Table of defect formation energy and maximum shift of a host atom for indium interstitials in crystals that contain phosphorus

For 9 indium interstitials in crystals that contain phosphorus, the defect formation energy and maximum shift of a host atom were calculated with PET-OMat-S using UPET. The results are given in the table below.

| crystal | crystal structure | defect | defect formation energy (eV) | max. shift of a host atom (Å) |
|---|---|---|---|---|
| AlIn2P3 | P3m1 | In interstitial, cell of 25 atoms | 3.4 | 2.711 |
| AlGa4InP6 | Cm | In interstitial, cell of 25 atoms | 2.9 | 2.491 |
| GaIn4P5 | R3m | In interstitial, cell of 31 atoms | 2.7 | 1.310 |
| In3SbP2 | C222 | In interstitial, cell of 25 atoms | 2.0 | 0.291 |
| In6SbAs2P3 | Cm | In interstitial, cell of 25 atoms | 2.2 | 0.282 |
| In2AsP | P3m1 | In interstitial, cell of 33 atoms | 1.8 | 0.264 |
| Al5In3P8 | Cm | In interstitial, cell of 33 atoms | 3.9 | 0.258 |
| In5SbP4 | R3m | In interstitial, cell of 31 atoms | 2.0 | 0.213 |
| InP | zinc blende | In interstitial, cell of 33 atoms | 3.3 | 0.141 |

The data gave no indication that the defect formation energy and the maximum shift of a host atom were related. The maximum shift of a host atom ranged from 0.141 Å for the In interstitial in InP to 2.711 Å for the In interstitial in AlIn2P3. The 3 crystals that contain aluminium had a mean maximum shift of a host atom of 1.820 Å, compared with 0.417 Å for the remainder. Each defect was neutral, and its energy was computed for atoms exchanged with the pure elements.